# Results of a calculation of outward shift of the neighbours, gap between filled and empty levels and maximum shift of a host atom for point defects in crystals that contain sulfur

In a series of tblite 0.8.0 calculations with GFN1-xTB, the outward shift of the neighbours, gap between filled and empty levels and maximum shift of a host atom were determined for 11 point defects in crystals that contain sulfur, and the table summarizes the outcome.

| crystal | crystal structure | defect | mean outward shift of neighbours (Å) | gap between filled and empty levels (eV) | max. shift of a host atom (Å) |
|---|---|---|---|---|---|
| NbSeS | – | Nb vacancy, sheet, cell of 35 atoms | -0.171 | 0.00 | 0.65 |
| WMoSeS3 | P3m1 | Mo vacancy (next to 3 S and 3 Se), cell of 35 atoms | -0.073 | 0.00 | 0.21 |
| W3MoSe7S | P3m1 | Se vacancy (site 4 of 7), cell of 35 atoms | -0.151 | 0.59 | 0.19 |
| WMoSe2S2 | P-6m2 | Se vacancy, −1.5% biaxial strain in the (0001) plane, cell of 23 atoms | -0.102 | 0.59 | 0.18 |
| W4Se3S5 | P3m1 | Se vacancy (site 2 of 3), cell of 35 atoms | -0.116 | 0.12 | 0.15 |
| W2Se3S | P3m1 | S-on-W antisite (next to 6 Se), cell of 24 atoms | -0.005 | 0.00 | 0.13 |
| W2Mo2SeS7 | Cm | Se-on-W antisite (next to 6 S), cell of 24 atoms | 0.021 | 0.20 | 0.12 |
| W3MoS8 | P-6m2 | W vacancy (site 1 of 2), cell of 47 atoms | 0.018 | 0.00 | 0.10 |
| W3Se2S4 | P3m1 | S vacancy (site 1 of 4), cell of 35 atoms | -0.055 | 0.28 | 0.07 |
| WSeS | – | S-on-Se antisite, sheet, cell of 36 atoms | 0.000 | 2.09 | 0.04 |
| W2SeS3 | Pmn2_1 | S-on-Se antisite, cell of 24 atoms | -0.016 | 1.64 | 0.02 |

As a rule, though not without exceptions, the crystals with a larger maximum shift of a host atom are those with a smaller outward shift of the neighbours. Not all crystals follow the trend, as the Se-on-W antisite in W2Mo2SeS7 and the S-on-Se antisite in W2SeS3 show. The maximum shift of a host atom is larger for the Se-on-W antisite in W2Mo2SeS7 (0.12 Å versus 0.02 Å), but the outward shift of the neighbours of the Se-on-W antisite in W2Mo2SeS7, 0.021 Å, is larger than that of the S-on-Se antisite in W2SeS3, -0.016 Å. The calculated outward shift of the neighbours reaches its largest value for the Se-on-W antisite in W2Mo2SeS7, namely 0.021 Å, and its smallest for the Nb vacancy in NbSeS, namely -0.171 Å.